**Films that contain titanium: computed surface energy and mean nearest-neighbour distance**

For 12 films that contain titanium, the surface energy and mean nearest-neighbour distance were calculated with PBEsol using Quantum ESPRESSO 7.5, and the results are collected in the following table.

```
crystal           crystal structure    film  surface energy (J/m²)  mean nearest-neighbour distance (Å)
Ba2TiNbS6(10-10)              P-3m1   5.8 Å                   0.31                                 2.57
Ti5VN6(100)                    C2/m  18.8 Å                   1.31                                 2.05
Ti3CN2(001)                  I4/mmm  19.1 Å                   1.35                                 2.09
ZrTiC2(010)                    Pmmn   4.5 Å                   1.84                                 2.13
Ti4CN(100)                    I-4m2   6.2 Å                   2.07                                 2.03
Ti2Ga(10-10)               P6_3/mmc  11.6 Å                   2.35                                 2.59
HfTi3N2(010)                   Amm2   6.9 Å                   2.42                                 2.05
TiNiSi(110)            half-Heusler   7.8 Å                   2.62                                 2.31
TiMo2(010)                   P2_1/m   4.4 Å                   2.74                                 2.51
TiNbAlC(10-10)                P-3m1   8.0 Å                   2.94                                 2.25
TiNbC(11-20)                   P3m1   4.6 Å                   2.98                                 2.04
Ti4VN5(001)                    Immm  22.2 Å                   3.00                                 2.06
```

Within this set, the mean nearest-neighbour distance and the surface energy do not follow each other in any clear way. With 3.00 J/m², Ti4VN5(001) shows the highest surface energy of the set, whereas Ba2TiNbS6(10-10), at 0.31 J/m², shows the lowest surface energy. Ti5VN6(100) and Ti4VN5(001) have nearly the same mean nearest-neighbour distance, 2.05 Å and 2.06 Å, but clearly different surface energy, 1.31 J/m² and 3.00 J/m².